## Tabulated defect formation energy, outward shift of the neighbours and density of states near the Fermi level for point defects in crystals that contain vanadium

Collected below are the defect formation energy, outward shift of the neighbours and density of states near the Fermi level of 10 point defects in crystals that contain vanadium, obtained from PBEsol calculations carried out with VASP 6.6.1.

| crystal | crystal structure | defect | defect formation energy (eV) | mean outward shift of neighbours (Å) | DOS within 0.4 eV of the Fermi level (states/eV per atom) |
|---|---|---|---|---|---|
| Ta2V | I4/mmm | V vacancy, cell of 26 atoms | 2.4 | -0.085 | 1.35 |
| V3Si | Pm-3n | V-on-Si antisite, cell of 32 atoms | -0.3 | 0.012 | 1.16 |
| TaV4Mo | F-43m | Mo vacancy, cell of 23 atoms | 6.2 | 0.016 | 1.09 |
| VReB4 | P-6m2 | Re vacancy, cell of 23 atoms | 6.7 | 0.020 | 0.46 |
| V2AlC | P6_3/mmc | Al-on-V antisite, cell of 32 atoms | 1.6 | 0.030 | 0.51 |
| TaNbVN3 | P3m1 | Nb-on-V antisite, cell of 24 atoms | -0.1 | 0.041 | 0.14 |
| NbVC | P3m1 | Nb vacancy, cell of 26 atoms | 4.5 | 0.062 | 0.65 |
| VFe2Sn | Heusler | V vacancy, cell of 31 atoms | 1.4 | 0.109 | 0.84 |
| VCr2O4 | spinel | V vacancy, cell of 27 atoms | -0.1 | 0.131 | 0.31 |
| TiVO4 | Cmmm | Ti vacancy, cell of 23 atoms | 7.9 | 0.174 | 0.05 |

The defect formation energy ranges from -0.3 eV for the V-on-Si antisite in V3Si to 7.9 eV for the Ti vacancy in TiVO4. Ordering the crystals by defect formation energy does not bring any clear order into their values of density of states near the Fermi level.